**A computational survey of Poisson's ratio, transverse speed of sound and elastic constant C11 in crystals of four elements**

The table gives the Poisson's ratio, transverse speed of sound and elastic constant C11 of 10 crystals of four elements, all of which I computed at the MACE-MPA-0 level using MACE.

| crystal | structure | Poisson's ratio | transverse speed of sound (km/s) | C11 (GPa) |
|---|---|---|---|---|
| Al2AsPO8 | I-4 | 0.1478 | 3.01 | 45.0 |
| HfAl2SnO6 | P4/mmm | 0.2532 | 3.98 | 314.9 |
| AlB2AsP2 | P3m1 | 0.2831 | 3.83 | 165.5 |
| La2ScInO6 | P4/mmm | 0.2930 | 3.44 | 259.7 |
| TiTaAl3Co3 | R-3m | 0.3042 | 2.90 | 252.8 |
| SnPb2SeS2 | P3m1 | 0.3089 | 1.69 | 72.4 |
| ZrNiRuSi2 | I-4m2 | 0.3141 | 3.47 | 273.4 |
| TaWSiC | R3m | 0.3498 | 2.10 | 264.2 |
| BeCd5Se3S3 | P3m1 | 0.3617 | 1.76 | 70.6 |
| CuHgTeS | P-4m2 | 0.4187 | 1.09 | 65.0 |

I find the highest transverse speed of sound for HfAl2SnO6 and the lowest for CuHgTeS, at 3.98 km/s and 1.09 km/s respectively. I observe a tendency for the transverse speed of sound to decrease as the Poisson's ratio increases, with some exceptions. Compare AlB2AsP2 and Al2AsPO8. The Poisson's ratio of AlB2AsP2 is higher (0.2831 against 0.1478), but its transverse speed of sound is higher (3.83 km/s against 3.01 km/s), contrary to the tendency.